### Table of maximum zone-centre phonon frequency without LO shift, mean nearest-neighbour distance and formation energy for crystals that contain hafnium

For 14 crystals that contain hafnium, the maximum zone-centre phonon frequency without LO shift, mean nearest-neighbour distance and formation energy were calculated with SevenNet-0+D3(BJ) in SevenNet and are given in the table.

| crystal | max. phonon at Γ, no LO shift (cm⁻¹) | mean nearest-neighbour distance (Å) | formation energy (eV/atom) |
|---|---|---|---|
| BaHfAl2O6 (R32) | 784 | 1.994 | -3.01 |
| Zr2HfSiO8 (Pmm2) | 720 | 2.002 | -3.02 |
| HfZn2SnO6 (R3) | 636 | 2.045 | -2.14 |
| HfO2 (I4_1/amd) | 616 | 2.062 | -3.61 |
| SrMgZrHfO6 (Pmm2) | 809 | 2.097 | -3.14 |
| SrHf2PbO6 (Imm2) | 795 | 2.174 | -3.10 |
| KLaHf2O6 (Amm2) | 766 | 2.193 | -3.42 |
| HfTiN2Cl2 (Pmm2) | 605 | 2.202 | -1.82 |
| SrHf2PbO6 (P4/mmm) | 779 | 2.228 | -3.07 |
| ZrHfCl8 (P2) | 360 | 2.397 | -1.99 |
| ZrHf4S10 (C2/m) | 339 | 2.536 | -1.68 |
| HfPtSe4 (P2/m) | 204 | 2.562 | -0.81 |
| Zr3HfS8 (P-43m) | 340 | 2.571 | -1.55 |
| ZrHf3Se8 (P-42m) | 205 | 2.689 | -1.20 |

ZrHf3Se8 has the largest mean nearest-neighbour distance of the table, 2.689 Å, and BaHfAl2O6 the smallest, 1.994 Å. Where the mean nearest-neighbour distance is larger, the maximum zone-centre phonon frequency without LO shift is usually lower. SrHf2PbO6 (Imm2) does not follow this tendency. Compared with Zr2HfSiO8, it has the larger mean nearest-neighbour distance (2.174 Å against 2.002 Å), but the higher maximum zone-centre phonon frequency without LO shift (795 cm⁻¹ against 720 cm⁻¹).